## Calculated band gaps of crystals of four elements

We calculated the band gaps of 17 crystals of four elements with r2SCAN0, using VASP, and collected the results in the table. The crystal structures were relaxed beforehand with another method, r2SCAN. The formula alone determines the mean atomic mass, so that column is not a result of the calculations.

| crystal | structure | mean atomic mass (u) | band gap (eV) |
|---|---|---|---|
| GaBPN | Pmc2_1 | 31.4 | 2.24 |
| Al2GaInSb4 | P-4m2 | 90.7 | 1.84 |
| BaScGeF | P4/nmm | 68.5 | 2.23 |
| Li2HgSiTe4 | I-42m | 94.1 | 2.39 |
| Ti2SnPb3O9 | Pm | 65.3 | 4.51 |
| ZnCd5Te3Se3 | Cm | 103.9 | 2.13 |
| Cd2Ge2AsP3 | C2 | 67.2 | 2.19 |
| BaSc2HfO6 | P4/mmm | 50.2 | 3.72 |
| Al3In5Sb5P3 | Pm | 84.8 | 1.31 |
| InCuSeS | I2_12_12_1 | 72.3 | 1.86 |
| GaCuHg2S4 | Ama2 | 82.8 | 1.71 |
| YAlBN3 | P3m1 | 28.1 | 3.68 |
| VCd2SbAs4 | Pmm2 | 87.2 | 0.00 |
| V2GaInO8 | P2 | 34.5 | 3.95 |
| BaSrZr2O6 | P4/mmm | 50.3 | 5.91 |
| ScAlGa2N4 | Pm | 33.4 | 5.02 |
| BaCaZr2O6 | P4/mmm | 45.6 | 5.93 |

The largest band gap in the table belongs to BaCaZr2O6 (5.93 eV), the smallest to VCd2SbAs4 (0.00 eV). In most cases a crystal with a higher mean atomic mass than another has a smaller band gap. Not every pair follows this. For Li2HgSiTe4 and InCuSeS the mean atomic mass is 94.1 u and 72.3 u, and the band gap is 2.39 eV and 1.86 eV, so Li2HgSiTe4 has the higher mean atomic mass but the larger band gap. Averaged over the 5 crystals that contain oxygen, the band gap is 4.80 eV. The remaining crystals average 2.22 eV.

Whether all of these crystals can be made is beyond what such calculations show, and some are only known on paper.